# Tabulated volume per atom and bulk modulus for crystals that contain tungsten

The volume per atom and bulk modulus of 13 crystals that contain tungsten were calculated with PBE+D3(BJ) by means of the unnamed code. The values are reported in the table below.

| crystal | structure | volume per atom (Å³) | bulk modulus (GPa) |
|---|---|---|---|
| WMoTe4 | P-6m2 | 24.23 | 48.42 |
| Cu2WP2Cl2 | Fmm2 | 21.25 | 26.47 |
| NbWTe2S2 | P-6m2 | 21.02 | 53.32 |
| W2TeSe3 | P-6m2 | 20.89 | 55.90 |
| WTeS | P-6m2 | 20.55 | 58.07 |
| WSnS4 | P2/m | 20.50 | 41.45 |
| Nb2W2Se7S | P3m1 | 20.17 | 55.05 |
| WPI | P6_3mc | 19.96 | 76.42 |
| WMoSe4 | P-6m2 | 19.79 | 56.47 |
| W2Se3S | P-3m1 | 19.21 | 59.46 |
| NbWMo2S8 | P-6m2 | 17.64 | 61.52 |
| WMoS4 | P-6m2 | 17.37 | 63.25 |
| WMoO4 | P-6m2 | 11.49 | 105.82 |

The highest bulk modulus in the table is found for WMoO4 (105.82 GPa), and the lowest bulk modulus for Cu2WP2Cl2 (26.47 GPa). In general, a higher bulk modulus is accompanied by a smaller volume per atom, although the relation is not strict. The tendency does not hold for NbWTe2S2 and WSnS4. Here NbWTe2S2 has the higher bulk modulus (53.32 GPa, against 41.45 GPa for WSnS4), but its volume per atom, 21.02 Å³, is larger than the 20.50 Å³ found for WSnS4.